**Density of states near the Fermi level and maximum atomic spin moment across a set of point defects in crystals that contain oxygen**

This section collects the density of states near the Fermi level and maximum atomic spin moment of 6 point defects in crystals that contain oxygen. Every value was obtained from revPBE calculations carried out in SIESTA 5.4.2. The crystal structures used here had been relaxed beforehand with PBEsol.

| crystal | crystal structure | defect | DOS within 0.4 eV of the Fermi level (states/eV per atom) | max. spin moment of an atom (μB) |
|---|---|---|---|---|
| Cr2FeO4 | spinel | Cr vacancy, cell of 27 atoms | 0.238 | 3.6 |
| Sr3Fe2CuO6 | P4/mmm | O interstitial, cell of 49 atoms | 0.345 | 3.4 |
| CoO | R-3m | Li-doped, cell of 28 atoms | 0.854 | 2.4 |
| CrO2 | P4_2/mnm | In-doped, cell of 24 atoms | 0.336 | 2.1 |
| Sr3ZrTiRuO9 | P3m1 | 11.1% La | 0.209 | 1.2 |
| TiV3O8 | Cmmm | Ti-on-V antisite (site 1 of 2), cell of 24 atoms | 0.374 | 1.0 |

No clear relation between the density of states near the Fermi level and the maximum atomic spin moment is apparent in this table. Among all entries, the largest maximum atomic spin moment is found for the Cr vacancy in Cr2FeO4 and the smallest maximum atomic spin moment for the Ti-on-V antisite in TiV3O8, with values of 3.6 μB and 1.0 μB respectively.